VASP 6.6.1 calculations with r2SCAN give the ionisation energy and minimum direct gap listed here for 15 films that contain lithium. Before these calculations, each structure was relaxed with PBE.

```
crystal            crystal structure                    film  ionisation energy (eV)  minimum direct gap (eV)
Li3Bi(0001)                        –  8 Å, Li at the surface                    3.16                     1.33
Li3LaSeC(11-20)                 P3m1                  10.1 Å                    2.92                     1.43
Li2HfN2(10-11)                 P-3m1                  10.0 Å                    3.51                     1.55
LiBeP(100)                    P4/nmm                   9.0 Å                    4.61                     1.92
Li3Sb(0001)                 P6_3/mmc                  16.7 Å                    3.24                     2.02
LiGaO2(110)                   P4/mmm                   4.2 Å                    6.13                     2.14
Li3PS4(100)                    I-42m                  14.0 Å                    6.04                     2.35
LiO(11-20)                  P6_3/mmc                   7.9 Å                    4.84                     2.45
Li3Al2GaO6(10-10)               P31m                   4.6 Å                    6.29                     2.78
LiPN2(110)                     I-42d                   9.7 Å                    6.35                     3.51
LiTaO3(11-20)                    R3c                  10.4 Å                    6.98                     3.87
LiMgH3(11-20)                    R3c                   9.9 Å                    5.68                     3.89
LiAlO2(11-20)                   R-3m                   7.1 Å                    5.96                     3.90
Li2CO3(001)                     C2/c                   8.7 Å                    6.39                     5.93
LiCl(10-10)                 wurtzite                   3.4 Å                    7.98                     6.87
```

- Minimum direct gap ranges from 1.33 eV for Li3Bi(0001) to 6.87 eV for LiCl(10-10).
- Crystals with a higher ionisation energy mostly have a larger minimum direct gap as well.
- The trend fails for LiGaO2(110) against LiMgH3(11-20). Ionisation energy: 6.13 eV and 5.68 eV. Minimum direct gap: 2.14 eV and 3.89 eV. So LiGaO2(110) has the higher ionisation energy, yet its minimum direct gap is smaller.
- The tendency also fails for Li3Al2GaO6(10-10) and LiAlO2(11-20). With 6.29 eV against 5.96 eV, Li3Al2GaO6(10-10) has the higher ionisation energy, while its minimum direct gap is smaller: 2.78 eV against 3.90 eV.
- LiPN2(110) and Li2CO3(001) match in ionisation energy (6.35 eV against 6.39 eV) but not in minimum direct gap (3.51 eV against 5.93 eV).